**Calculated minimum direct gaps of crystals with the half-Heusler structure**

For this exercise we take 6 crystals with the half-Heusler structure and tabulate their minimum direct gaps, values that were calculated with PBEsol using GPAW 26.7.0. Before these calculations, the structures were relaxed with r2SCAN, a different method. Only the mean atomic mass does not stem from the calculations, since the formula already determines it.

```
crystal	minimum direct gap (eV)	mean atomic mass (u)
LiMgAs	1.592	35
YPtSb	0.238	135
HfRhAs	0.386	119
TiRhAs	1.687	75
TiCoSb	1.762	76
ZrRhAs	1.294	90
```

If we order the crystals by minimum direct gap, the mean atomic mass mostly decreases along the list, so a larger minimum direct gap tends to come with a lower mean atomic mass. A case that runs against it is TiCoSb, whose minimum direct gap of 1.762 eV exceeds the 1.592 eV of LiMgAs, while its mean atomic mass of 76 u is higher than the value for LiMgAs, 35 u. The minimum direct gap decreases steadily through the series TiRhAs 1.687 eV, ZrRhAs 1.294 eV, HfRhAs 0.386 eV, in which one element descends its group of the periodic table. The minimum direct gap ranges from 0.238 eV for YPtSb up to 1.762 eV for TiCoSb.